# Surface energy and density of states near the Fermi level of films with (111) faces

What follows is a table of 7 films with (111) faces with their surface energy and density of states near the Fermi level. None of the values is measured. All were calculated at the PBEsol level using ABINIT 10.8.3.

```
crystal     crystal structure    film  surface energy (J/m²)  DOS within 0.2 eV of the Fermi level (states/eV per atom)
Au(111)                   fcc  14.2 Å                    1.0                                                       0.30
Al(111)                   fcc  16.3 Å                    1.0                                                       0.43
Al2Pt(111)       antifluorite   6.8 Å                    1.3                                                       0.44
Ta3Cu(111)         Cu3Au type   4.6 Å                    2.5                                                       1.37
Sc3Al(111)         Cu3Au type   5.1 Å                    1.4                                                       1.65
Rh(111)                   fcc   6.5 Å                    2.4                                                       1.65
W(111)                    bcc   3.6 Å                    3.9                                                       1.68
```

The density of states near the Fermi level spans from 0.30 states/eV per atom for Au(111) up to 1.68 states/eV per atom for W(111). If we compare the surface energy with the density of states near the Fermi level, we find that the two rise together for the most part. The tendency does not always hold. For Ta3Cu(111) the surface energy is 2.5 J/m², for Sc3Al(111) it is 1.4 J/m². The density of states near the Fermi level of Ta3Cu(111) is 1.37 states/eV per atom, which is lower than the 1.65 states/eV per atom of Sc3Al(111).